I have now computed band gaps for 14 crystals of space group Pc that contain oxygen with r2SCAN, running VASP, and the results are collected in the following table. For the structures I used geometries previously relaxed with PBEsol. Unlike the other columns, the mean atomic mass needs no calculation beyond the formula.

```
crystal    mean atomic mass (u)  band gap (eV)
ZrWO4                      56.5          0.000
HfNbO4                     55.9          0.000
HfGeO4                     52.5          4.343
VWO4                       49.8          0.000
ScTaO4                     48.3          3.455
AlGaAg2O4                  47.1          0.930
ZrGeO4                     38.0          4.185
NbVO4                      34.6          0.000
Sc3InO6                    34.6          4.443
ZrTiO4                     33.8          3.283
MgZnO2                     30.4          2.487
Li2AlGaO4                  21.8          4.758
Na2BeSiO4                  18.4          5.302
Li2BeSiO4                  14.4          6.855
```

On the whole, a lower mean atomic mass is mostly found in the crystals whose band gap is larger. The trend does not hold for HfGeO4 and NbVO4. Although the band gap of HfGeO4 is larger (4.343 eV compared with 0.000 eV), its mean atomic mass of 52.5 u is higher than the 34.6 u of NbVO4.